Table of mean nearest-neighbour distance and surface energy for films that contain platinum

This section collects mean nearest-neighbour distance and surface energy for 7 films that contain platinum. All values are my own PBEsol results from VASP.

| crystal | crystal structure | film | mean nearest-neighbour distance (Å) | surface energy (J/m²) |
|---|---|---|---|---|
| HgPtSn(110) | half-Heusler | 4.5 Å | 2.72 | 0.825 |
| PtO(101) | P4_2/mmc | 8.0 Å | 2.00 | 1.025 |
| Al2NiPt(110) | P4/mmm | 4.2 Å | 2.48 | 1.550 |
| PtSi(001) | Pnma | 14.8 Å | 2.41 | 1.720 |
| HfPtSi2(010) | Pmn2_1 | 17.1 Å | 2.52 | 2.022 |
| TiPt(100) | Pmma | 11.4 Å | 2.65 | 2.069 |
| CoPt(11-20) | R-3m | 6.7 Å | 2.50 | 2.396 |

The surface energy and the mean nearest-neighbour distance do not follow each other in any clear way here. Of all entries, CoPt(11-20) shows the highest surface energy (2.396 J/m²) and HgPtSn(110) the lowest (0.825 J/m²).